The following table contains the calculated formation energy, lattice parameter c, band gap and mean nearest-neighbour distance for 9 crystals of space group I-42d that contain tellurium. All values were obtained with HSE06 in the unnamed code.

| crystal | formation energy (eV/atom) | c (Å) | band gap (eV) | mean nearest-neighbour distance (Å) |
|---|---|---|---|---|
| NaAlTe2 | -0.8262 | 10.8178 | 3.14 | 2.7424 |
| GaCuTe2 | -0.4273 | 12.0330 | 1.32 | 2.6073 |
| In2GeTe | -0.2211 | 12.8273 | 0.38 | 2.7023 |
| Ga2GeTe | -0.2529 | 11.9795 | 0.95 | 2.5244 |
| YCuTe2 | -0.9217 | 13.0428 | 2.08 | 2.7317 |
| ScCuTe2 | -0.8295 | 12.6113 | 1.90 | 2.6783 |
| NaGaTe2 | -0.7134 | 10.8493 | 2.32 | 2.7483 |
| MgZnTe2 | -0.8198 | 12.5421 | 2.70 | 2.7015 |
| Lu2GeTe | -0.7133 | 13.3350 | 0.94 | 2.7972 |

The formation energy ranged from -0.9217 eV/atom for YCuTe2 to -0.2211 eV/atom for In2GeTe. The formation energy tended to be lower where the band gap was larger, with some exceptions. An exception was NaAlTe2, whose band gap of 3.14 eV exceeded the 2.08 eV of YCuTe2, while its formation energy of -0.8262 eV/atom was higher than the -0.9217 eV/atom of YCuTe2.